Below are the density, volume per atom and formation energy of 12 crystals that contain hafnium. Each value was computed with rev-vdW-DF2 in CP2K 2026.2.

| crystal | density (g/cm³) | volume per atom (Å³) | formation energy (eV/atom) |
|---|---|---|---|
| HfTiTe2Se2 (P3m1) | 6.7 | 26.520 | −1.0866 |
| HfSe2 (P6_3/mmc) | 7.4 | 25.293 | −1.2016 |
| Zr2HfTaSe8 (C2/m) | 6.6 | 24.541 | −1.2155 |
| Hf3WSe8 (Pmm2) | 7.8 | 24.009 | −0.9711 |
| HfSeS (C2/m) | 6.8 | 23.619 | −1.6093 |
| HfSeS (P3m1) | 6.8 | 23.567 | −1.5990 |
| Hf2SeSF4 (P4/mmm) | 5.4 | 20.905 | −2.7993 |
| Hf3TiS8 (P-3m1) | 5.6 | 20.771 | −1.7400 |
| HfTi3S8 (P-3m1) | 4.1 | 19.343 | −1.6143 |
| HfPdSi (half-Heusler) | 9.4 | 18.476 | −0.7267 |
| ZrHf4C5 (Immm) | 11.5 | 12.536 | −1.1157 |
| HfWN2 (C2/m) | 14.9 | 10.870 | −1.1232 |

With some exceptions, the crystals with higher densities are also those with higher formation energies. Compare HfSe2 (density 7.4 g/cm³, formation energy −1.2016 eV/atom) with HfTiTe2Se2 (density 6.7 g/cm³, formation energy −1.0866 eV/atom). The density is higher for HfSe2, but the formation energy is lower, contrary to the tendency. A further case is given by HfWN2, whose density is 14.9 g/cm³ and thus higher than that of Hf3WSe8 (7.8 g/cm³). Its formation energy, however, is lower: −1.1232 eV/atom for HfWN2 against −0.9711 eV/atom for Hf3WSe8. The density is highest for HfWN2 (14.9 g/cm³) and lowest for HfTi3S8 (4.1 g/cm³).